The table below lists the Poisson's ratio, elastic constant C12 and lattice parameter c of 14 crystals of space group I-42d, all calculated with PBEsol in SIESTA.

```
crystal	Poisson's ratio	C12 (GPa)	c (Å)
AgInTe2	0.373	44.14	12.8065
MgGeBi2	0.360	32.20	12.5214
LiInTe2	0.327	19.65	12.6812
LiInSe2	0.324	23.81	11.7943
LiInS2	0.321	30.06	11.2483
CdSnAs2	0.320	45.65	12.1086
GaCuSe2	0.319	54.09	11.2197
MgSnAs2	0.316	40.86	11.9936
MgSiP2	0.315	52.21	10.1146
MgSiAs2	0.311	44.45	10.6915
MgGeP2	0.308	49.24	10.6601
Ga2SiS	0.269	51.98	11.2773
Ga2GeSe	0.258	42.07	11.6608
GeS2	0.219	-1.08	9.3062
```

- Next, compare Poisson's ratio and lattice parameter c. In this table, a higher Poisson's ratio usually goes along with a larger lattice parameter c.
- Looking closely, MgSiP2 and Ga2GeSe do not fit the pattern. The Poisson's ratio is 0.315 for MgSiP2 and 0.258 for Ga2GeSe, while the lattice parameter c is 10.1146 Å for MgSiP2 and 11.6608 Å for Ga2GeSe, so the lattice parameter c of MgSiP2 is smaller.
- Among these crystals, AgInTe2 has the highest Poisson's ratio (0.373). The lowest value, 0.219, is found for GeS2.